## Maximum atomic spin moment, degree of spin polarisation near the Fermi level and density of states near the Fermi level for a set of crystals of three elements

Here we consider 9 crystals of three elements and report their maximum atomic spin moment, degree of spin polarisation near the Fermi level and density of states near the Fermi level, which were calculated at the PBE level with CP2K.

```
crystal      structure  max. spin moment of an atom (μB)  degree of spin polarisation (%)  DOS within 0.2 eV of the Fermi level (states/eV per atom)
LaFe3Si2        P6/mmm                               1.6                            59.80                                                      0.958
Mn2CdSb          P-6m2                               4.1                            46.12                                                      0.819
Ru2ReSi        Heusler                               0.6                            36.39                                                      1.381
HfCoSi    half-Heusler                               0.3                            14.98                                                      1.576
Mn4PdPt           R-3m                               4.3                            57.01                                                      0.739
LaMnCu            Imma                               3.8                            26.86                                                      1.031
FeNiW6            Pm-3                               2.0                             5.82                                                      0.892
MnFePt            Imm2                               3.9                            37.78                                                      0.652
Zn2FePd         P4/mmm                               2.6                            44.26                                                      0.457
```

Crystals with a larger maximum atomic spin moment tend to have a lower density of states near the Fermi level. An example of an exception is provided by Mn2CdSb and Zn2FePd. The maximum atomic spin moment is larger for Mn2CdSb (4.1 μB) than for Zn2FePd (2.6 μB), but the density of states near the Fermi level is higher for Mn2CdSb, at 0.819 states/eV per atom against 0.457 states/eV per atom.